Using VASP 6.6.1, the defect formation energy and maximum atomic spin moment of 6 point defects in crystals that contain titanium were calculated with PBEsol. The results are tabulated below.

```json
[
  {"crystal": "Ti2Pt2SiGe", "crystal structure": "R3m", "defect": "Ti-on-Pt antisite (next to 1 Ge, 3 Si and 4 Ti), cell of 24 atoms", "defect formation energy (eV)": 4.824, "max. spin moment of an atom (μB)": 1.127},
  {"crystal": "TiNiBi2Se6", "crystal structure": "R3", "defect": "Bi vacancy (site 2 of 2), cell of 29 atoms", "defect formation energy (eV)": 1.910, "max. spin moment of an atom (μB)": 0.876},
  {"crystal": "Hf3TiO8", "crystal structure": "I-42m", "defect": "Hf vacancy (8-fold site), cell of 23 atoms", "defect formation energy (eV)": 17.099, "max. spin moment of an atom (μB)": 0.425},
  {"crystal": "BaTiO3", "crystal structure": "P4mm", "defect": "Ti vacancy, cell of 29 atoms", "defect formation energy (eV)": 14.559, "max. spin moment of an atom (μB)": 0.377},
  {"crystal": "TiNbCo4", "crystal structure": "F-43m", "defect": "Ti-on-Nb antisite, cell of 24 atoms", "defect formation energy (eV)": -0.430, "max. spin moment of an atom (μB)": 0.234},
  {"crystal": "Mg2TiSiO6", "crystal structure": "R3", "defect": "Mg-on-Ti antisite, cell of 40 atoms", "defect formation energy (eV)": 6.472, "max. spin moment of an atom (μB)": 0.201}
]
```

The highest defect formation energy in the table is found for the Hf vacancy in Hf3TiO8 (17.099 eV), the lowest for the Ti-on-Nb antisite in TiNbCo4 (-0.430 eV). Across the table, the defect formation energy shows no clear dependence on the maximum atomic spin moment. A mean defect formation energy of 12.710 eV is found for the 3 crystals that contain oxygen. For the others, the mean is 2.101 eV. All defects are taken as neutral. Their energies refer to atoms exchanged with the pure elements.